Computed volume per atom, density and net spin moment per atom of crystals of space group P4/nmm

Below are volume per atom, density and net spin moment per atom of 9 crystals of space group P4/nmm. They come from PBE calculations run in VASP.

```
crystal,volume per atom (Å³),density (g/cm³),net moment per atom (μB)
CoRh,12.6,10.7,0.931
FeMo,13.7,9.2,1.055
InFe2Co4Ge,12.6,8.8,1.358
SmRuSi,20.5,7.5,2.025
Fe2P,11.3,7.0,0.917
LaCrSbO,20.9,6.5,0.668
PrClO,18.8,5.7,0.667
YMnSi,18.4,5.2,0.631
FeS,15.5,4.7,0.674
```

CoRh has the highest density in the table, at 10.7 g/cm³. FeS has the lowest, at 4.7 g/cm³. As a tendency, a higher density goes with a larger net spin moment per atom. One exception involves CoRh and SmRuSi. Of the two, CoRh has the higher density, 10.7 g/cm³ to 7.5 g/cm³. Its net spin moment per atom, at 0.931 μB, is smaller than the 2.025 μB of SmRuSi.